Below are elastic constant C11 and basal-plane Drude plasma energy of 8 crystals that contain bismuth, all computed with PBEsol using VASP.

| crystal | C11 (GPa) | basal-plane Drude plasma energy (eV) |
|---|---|---|
| BaPd2Bi2 (P4/mmm) | 104.50 | 4.30 |
| InBi (P4/nmm) | 66.52 | 4.37 |
| RhBi (NiAs type) | 177.34 | 6.63 |
| NiBi (NiAs type) | 154.56 | 6.80 |
| PdBi (NiAs type) | 129.83 | 7.18 |
| PtBi (NiAs type) | 155.31 | 7.49 |
| Cu2SnBi (P-6m2) | 125.06 | 7.98 |
| NaBi (P4/mmm) | 82.03 | 8.60 |

Sorting by the basal-plane Drude plasma energy gives no clear trend in the elastic constant C11. With 8.60 eV, NaBi tops the table in basal-plane Drude plasma energy. At the bottom is BaPd2Bi2, with 4.30 eV. The basal-plane Drude plasma energy grows steadily down the group (NiBi 6.80 eV, PdBi 7.18 eV, PtBi 7.49 eV).